# Table of extinction coefficient at 589 nm and refractive index at 589 nm for crystals of three elements

This page collects 10 crystals of three elements together with their extinction coefficient at 589 nm and refractive index at 589 nm, which we calculated with r2SCAN (shifted to the HSEsol gap) using VASP 6.6.1.

| crystal | extinction coefficient at 589 nm | refractive index at 589 nm |
|---|---|---|
| Mn3TeO6 (R-3) | 0.03 | 2.01 |
| GeSiO3 (cubic perovskite) | 0.00 | 2.51 |
| GeSnO3 (cubic perovskite) | 0.00 | 2.58 |
| Mn3WO6 (R-3) | 0.00 | 2.61 |
| AlCuS2 (Pmn2_1) | 0.07 | 2.69 |
| TiGeO3 (cubic perovskite) | 0.00 | 2.97 |
| Mg2ZnAs2 (P3m1) | 0.18 | 3.98 |
| Ge3Te2Se (I4/mmm) | 6.66 | 4.36 |
| Mg2HgAs2 (P3m1) | 1.53 | 4.37 |
| Pb3Te2Se (I4/mmm) | 2.96 | 6.56 |

Crystals with a higher extinction coefficient at 589 nm mostly have a higher refractive index at 589 nm as well, although the trend is not strict. The tendency does not hold for Mn3TeO6 and Mn3WO6. Although the extinction coefficient at 589 nm of Mn3TeO6 is higher (0.03 against 0.00), its refractive index at 589 nm is lower than that of Mn3WO6 (2.01 against 2.61). Taken as a group, the 3 crystals that contain tellurium have a mean extinction coefficient at 589 nm of 3.22, the others one of 0.25.